Calculations with G0W0@PBEsol in VASP provided the minimum direct gaps of 8 crystals of three elements, which are presented in the following table. The geometries were taken from an earlier relaxation with PBEsol. Unlike the other columns, the mean atomic mass is not a result of the calculations but is obtained from the formula of each crystal.

| crystal | structure | minimum direct gap (eV) | mean atomic mass (u) |
|---|---|---|---|
| Sr2ClF3 | R3m | 8.986 | 44.6 |
| Zr3HfO8 | I-42m | 5.803 | 48.3 |
| LaAlO3 | I4/mcm | 5.084 | 42.8 |
| ScAgO2 | P6_3/mmc | 4.004 | 46.2 |
| CsKS | P4/nmm | 3.944 | 68.0 |
| Ca3PCl3 | Pm-3m | 3.378 | 36.8 |
| CdZnS2 | R3m | 2.346 | 60.5 |
| AlBP2 | P-4m2 | 1.274 | 24.9 |

No clear relation between mean atomic mass and minimum direct gap is apparent in this table. The minimum direct gap ranges from 1.274 eV for AlBP2 to 8.986 eV for Sr2ClF3.